### Crystals that contain zinc: Debye temperature, longitudinal speed of sound and Poisson's ratio

Calculated values (SevenNet-l3i5, SevenNet) of the Debye temperature, longitudinal speed of sound and Poisson's ratio are tabulated for 10 crystals that contain zinc.

```
crystal       structure  elastic Debye temperature (K)  longitudinal speed of sound (km/s)  Poisson's ratio
ZnCdHgTe3          Imm2                          155.5                                3.01            0.331
ZnCd2Te3          I-4m2                          165.3                                3.21            0.334
MgZnHg2Se4        I-42m                          175.0                                3.30            0.349
ZnCdHg2S4          Amm2                          188.7                                3.55            0.363
MgZn2Cd2HgO6         Cm                          272.0                                4.62            0.387
Zn3CdO4            Amm2                          304.3                                5.11            0.388
Li2ZnSiS4        Pmn2_1                          337.5                                5.24            0.311
MgZn2CdO4          Amm2                          329.8                                5.35            0.378
ZnCuO2         I4_1/amd                          379.1                                5.75            0.393
Zr3HfZn4O12          R3                          456.9                                6.05            0.314
```

Longitudinal speed of sound: maximum for Zr3HfZn4O12 (6.05 km/s), minimum for ZnCdHgTe3 (3.01 km/s). A tendency is seen for the Debye temperature to be higher in crystals whose longitudinal speed of sound is higher. An exception is MgZn2CdO4: its longitudinal speed of sound is higher than that of Li2ZnSiS4 (5.35 km/s against 5.24 km/s), yet its Debye temperature is lower (329.8 K against 337.5 K).